## Results on distance to the site's neighbours, substitution energy and change in volume per atom for point defects in crystals that contain sodium

Calculations with UPET at the PET-OMat-S level have now been completed for 12 point defects in crystals that contain sodium, and the table gives their distance to the site's neighbours, substitution energy and change in volume per atom.

| crystal | crystal structure | defect | mean distance to neighbours (Å) | substitution energy (eV) | change in volume (%) |
|---|---|---|---|---|---|
| Na3SbO4 | P-43n | Sn-doped, cell of 32 atoms | 1.985 | 1.94 | 0.625 |
| Na3AsS4 | I-43m | Si-doped, cell of 32 atoms | 2.151 | -1.17 | -0.666 |
| NaScO2 | I4_1/amd | Zr-doped, cell of 32 atoms | 2.175 | 1.04 | 1.118 |
| Na3ScCl6 | P2_1/c | Ti-doped, cell of 40 atoms | 2.437 | 2.31 | -0.722 |
| NaCrS2 | R-3m | Br-doped, cell of 28 atoms | 2.696 | 0.32 | 1.810 |
| NaAuTe | P6_3/mmc | Zn-doped, cell of 24 atoms | 2.745 | 0.03 | -0.845 |
| NaLuS2 | R-3m | As-doped, cell of 28 atoms | 2.832 | 3.04 | 1.401 |
| NaSc2AgTe2Se2 | P4/mmm | Mg-doped, cell of 32 atoms | 2.850 | -1.69 | 0.206 |
| Na3ClO | Pm-3m | Se-doped, cell of 40 atoms | 3.111 | 1.82 | 0.280 |
| NaMo3S3 | P6_3/m | Ag-doped, cell of 28 atoms | 3.289 | 2.45 | -2.313 |
| NaI | I4/mmm | Hg-doped, −1.2% biaxial strain in the (001) plane, cell of 32 atoms | 3.349 | 2.73 | 0.977 |
| NaIn2TlC2 | P-6m2 | Zn-doped, cell of 24 atoms | 3.644 | 0.81 | -0.579 |

At 3.04 eV, the substitution energy of As-doped NaLuS2 is the highest in the set, while Mg-doped NaSc2AgTe2Se2 comes lowest with -1.69 eV. Here, distance to the site's neighbours seems unrelated to substitution energy. Defect energies are given for neutral defects, with atoms exchanged with the pure elements.